**Values of ionisation energy and surface energy in films with (110) faces**

The following table gives calculated ionisation energy and surface energy for 9 films with (110) faces. The calculations used LDA as implemented in SIESTA.

```
crystal	crystal structure	film	ionisation energy (eV)	surface energy (J/m²)
MgO(110)	rock salt	4.5 Å	4.358	2.85
Ti2C(110)	Fd-3m	4.3 Å	3.742	2.34
ScAlN2(110)	P4/mmm	8.5 Å	3.729	1.40
ScInN2(110)	P4/mmm	4.6 Å	4.016	1.22
SrSe(110)	rock salt	6.6 Å	3.457	1.03
GaSb(110)	zinc blende	8.6 Å	4.608	0.66
InSb(110)	zinc blende	13.7 Å	4.595	0.55
GaCuSe2(110)	I-42d	4.0 Å	5.734	0.53
ZnTe(110)	zinc blende	6.6 Å	5.311	0.51
```

As the ionisation energy increases, the surface energy tends to decrease. One departure from the trend concerns MgO(110) and SrSe(110). The ionisation energy is 4.358 eV for MgO(110) and 3.457 eV for SrSe(110), while the surface energy is 2.85 J/m² and 1.03 J/m² respectively, so the surface energy of MgO(110) is higher. The surface energy is highest for MgO(110), with 2.85 J/m², and lowest for ZnTe(110), with 0.51 J/m². Ti2C(110) and ScAlN2(110) have nearly the same ionisation energy (3.742 eV and 3.729 eV) but clearly different values of the surface energy, at 2.34 J/m² and 1.40 J/m².